## Band gap, density and volume per atom for a set of crystals of space group R-3c

The table below lists the band gap, density and volume per atom of 15 crystals of space group R-3c, all of which were calculated with PBE in Quantum ESPRESSO 7.5.

| crystal | band gap (eV) | density (g/cm³) | volume per atom (Å³) |
|---|---|---|---|
| K3CO3F | 3.896 | 2.40 | 16.969 |
| Ba6In5N | 0.000 | 5.27 | 37.103 |
| Cs4PbCl6 | 4.280 | 3.58 | 40.096 |
| LaGaO3 | 3.363 | 7.00 | 12.183 |
| Na3AgO2 | 1.825 | 3.49 | 16.551 |
| Cs4PbBr6 | 3.909 | 4.05 | 45.446 |
| FeCO3 | 0.000 | 3.89 | 9.889 |
| CaGeO3 | 2.901 | 3.58 | 14.896 |
| LiNbO3 | 2.504 | 4.52 | 10.867 |
| CuOsO3 | 0.000 | 9.48 | 10.569 |
| Ti2O3 | 0.000 | 4.53 | 10.526 |
| InF3 | 4.040 | 4.36 | 16.373 |
| CuIrO3 | 0.000 | 9.44 | 10.690 |
| IrF3 | 0.986 | 8.05 | 12.845 |
| Cs4PbI6 | 3.441 | 4.16 | 54.398 |

On the whole, crystals with a larger volume per atom also tend to have a larger band gap, although the trend is not without exceptions. Against this trend, Ba6In5N combines a larger volume per atom than LaGaO3 (37.103 Å³ versus 12.183 Å³) with a band gap that is smaller (0.000 eV versus 3.363 eV).